### Mean nearest-neighbour distance, density and minimum direct gap of crystals that contain nitrogen

Below are mean nearest-neighbour distance, density and minimum direct gap for 11 crystals that contain nitrogen. The values were computed with r2SCAN, using VASP. The column of mean atomic mass follows directly from each formula.

```
crystal             mean nearest-neighbour distance (Å)  mean atomic mass (u)  density (g/cm³)  minimum direct gap (eV)
RbN3 (R-3m)                                        1.64                  31.9             2.25                    4.745
Y2GaInN4 (P-42m)                                   2.09                  52.3             5.52                    0.841
Y3ScAl2N6 (Pmmm)                                   2.28                  37.5             5.01                    0.909
HfSiGe4N8 (R3m)                                    1.93                  43.5             7.05                    2.349
ZnAlNO (Pmc2_1)                                    1.86                  30.6             4.60                    2.914
Ag3SeNO3 (R3c)                                     1.87                  58.1             6.46                    1.000
Sc4GaIn2N7 (I4mm)                                  2.19                  41.2             5.90                    0.727
CaGe6N8 (Imm2)                                     1.87                  39.2             4.78                    3.669
Al3InAs2N2 (P-4m2)                                 2.16                  46.7             4.72                    0.799
YAlN2 (I4_1/amd)                                   2.04                  36.0             5.04                    1.583
Sc2BN3 (P6_3mc)                                    1.83                  23.8             3.31                    2.673
```

Mean atomic mass and density tend to rise together: where mean atomic mass is higher, density is mostly higher. Against the tendency: mean atomic mass 46.7 u for Al3InAs2N2 and 36.0 u for YAlN2, density 4.72 g/cm³ and 5.04 g/cm³. The density of Al3InAs2N2 is thus lower despite its higher mean atomic mass.

Al3InAs2N2 is less dense than YAlN2 although its atoms are heavier. Its volume per atom is 16.45 Å³, against 11.86 Å³ for YAlN2. Since density is mean atomic mass divided by volume per atom, this accounts for the difference. The density of HfSiGe4N8, 7.05 g/cm³, is the highest in the table. That of RbN3, 2.25 g/cm³, is the lowest.